### Lattice parameter c and bulk modulus of crystals of space group R-3c

Each row of the table belongs to one of 6 crystals of space group R-3c and gives lattice parameter c and bulk modulus, calculated with r2SCAN+rVV10 in the unnamed code.

| crystal | c (Å) | bulk modulus (GPa) |
|---|---|---|
| In2S3 | 17.6402 | 86 |
| Al2S3 | 16.3301 | 108 |
| InBO3 | 15.4188 | 179 |
| Sc2O3 | 14.1727 | 193 |
| GaBO3 | 14.1349 | 220 |
| Al2O3 | 12.9755 | 260 |

Ranking the crystals by bulk modulus gives the opposite sequence to ranking them by lattice parameter c, with no exception. Looking at the bulk modulus alone, the range runs from 86 GPa for In2S3 to 260 GPa for Al2O3.